## Crystals of four elements: calculated mean nearest-neighbour distance, formation energy and density

The table below lists the mean nearest-neighbour distance, formation energy and density of 9 crystals of four elements, calculated with PET-MAD-S 1.6 in UPET.

| crystal | structure | mean nearest-neighbour distance (Å) | formation energy (eV/atom) | density (g/cm³) |
|---|---|---|---|---|
| BaHfBiSb | R3m | 3.1100 | -0.8266 | 8.065 |
| Ba2Ag2BiAs | P-6m2 | 3.0280 | -0.8591 | 7.010 |
| ScSbTe2S | Cm | 2.7122 | -0.4991 | 4.997 |
| Na4PBr2N | P3m1 | 2.5383 | -1.0186 | 2.714 |
| TiAlPdAs | Pmn2_1 | 2.5162 | -0.5139 | 6.251 |
| Hf3Ti2NbC6 | C2/m | 2.2359 | -1.0343 | 9.585 |
| TaNbCN | P3 | 2.1046 | -0.8189 | 10.506 |
| Mg4SiGe3N8 | P1 | 1.8749 | -0.9218 | 4.121 |
| Ga2InBN4 | P3m1 | 1.8211 | -0.2947 | 6.038 |

The largest mean nearest-neighbour distance in the table belongs to BaHfBiSb, at 3.1100 Å, and the smallest to Ga2InBN4, at 1.8211 Å. Within this set, knowing the formation energy of a crystal says little about its mean nearest-neighbour distance. For BaHfBiSb, the formation energy is -0.8266 eV/atom and the mean nearest-neighbour distance 3.1100 Å. For TaNbCN, the figures are -0.8189 eV/atom and 2.1046 Å, so a similar formation energy comes with a clearly different mean nearest-neighbour distance.